**Point defects in crystals that contain phosphorus, calculated distance to the site's neighbours and maximum gap near the Fermi level**

Calculations with r2SCAN in VASP 6.6.1 gave distance to the site's neighbours and maximum gap near the Fermi level for 15 point defects in crystals that contain phosphorus, as tabulated below.

```json
[
  {"crystal": "Al2AsP", "crystal structure": "Pm", "defect": "16.7% C", "mean distance to neighbours (Å)": 2.010, "max. gap near the Fermi level (eV)": 1.264},
  {"crystal": "NbFeP", "crystal structure": "half-Heusler", "defect": "25% Te", "mean distance to neighbours (Å)": 2.495, "max. gap near the Fermi level (eV)": 0.507},
  {"crystal": "K4HgP2", "crystal structure": "R-3m", "defect": "Rb-doped, cell of 28 atoms", "mean distance to neighbours (Å)": 3.696, "max. gap near the Fermi level (eV)": 1.279},
  {"crystal": "HgP2", "crystal structure": "P6_3/mmc", "defect": "12.5% Ag", "mean distance to neighbours (Å)": 3.378, "max. gap near the Fermi level (eV)": 0.307},
  {"crystal": "Cu4SnP10", "crystal structure": "R3m", "defect": "10% Ge", "mean distance to neighbours (Å)": 2.348, "max. gap near the Fermi level (eV)": 0.245},
  {"crystal": "Ga2AsP", "crystal structure": "Cm", "defect": "5.56% Sn", "mean distance to neighbours (Å)": 2.559, "max. gap near the Fermi level (eV)": 1.385},
  {"crystal": "CaCd2P2", "crystal structure": "P-3m1", "defect": "S-doped, cell of 30 atoms", "mean distance to neighbours (Å)": 2.894, "max. gap near the Fermi level (eV)": 1.130},
  {"crystal": "Mg3P2", "crystal structure": "Pn-3m", "defect": "25% Se", "mean distance to neighbours (Å)": 2.804, "max. gap near the Fermi level (eV)": 1.003},
  {"crystal": "AlIn4As3P2", "crystal structure": "R3m", "defect": "8.33% Cd", "mean distance to neighbours (Å)": 2.578, "max. gap near the Fermi level (eV)": 0.667},
  {"crystal": "In4AsP3", "crystal structure": "R3m", "defect": "Ga-doped, cell of 32 atoms", "mean distance to neighbours (Å)": 2.428, "max. gap near the Fermi level (eV)": 0.655},
  {"crystal": "Na3P", "crystal structure": "P6_3/mmc", "defect": "Ge-doped, cell of 24 atoms", "mean distance to neighbours (Å)": 3.125, "max. gap near the Fermi level (eV)": 0.430},
  {"crystal": "BP", "crystal structure": "zinc blende", "defect": "Zn-doped, cell of 54 atoms", "mean distance to neighbours (Å)": 2.173, "max. gap near the Fermi level (eV)": 1.067},
  {"crystal": "AlGaAsP", "crystal structure": "Pmm2", "defect": "25% Se", "mean distance to neighbours (Å)": 2.540, "max. gap near the Fermi level (eV)": 1.143},
  {"crystal": "CdP2", "crystal structure": "Pna2_1", "defect": "Au-doped, cell of 24 atoms", "mean distance to neighbours (Å)": 2.476, "max. gap near the Fermi level (eV)": 1.486},
  {"crystal": "Al4AsP3", "crystal structure": "Pm", "defect": "25% Zn", "mean distance to neighbours (Å)": 2.392, "max. gap near the Fermi level (eV)": 1.782}
]
```

Knowing distance to the site's neighbours gives no clear indication of maximum gap near the Fermi level for these crystals. A similar distance to the site's neighbours does not mean a similar maximum gap near the Fermi level: Ga-doped In4AsP3 and Al4AsP3 with 25% Zn have 2.428 Å and 2.392 Å, but 0.655 eV and 1.782 eV.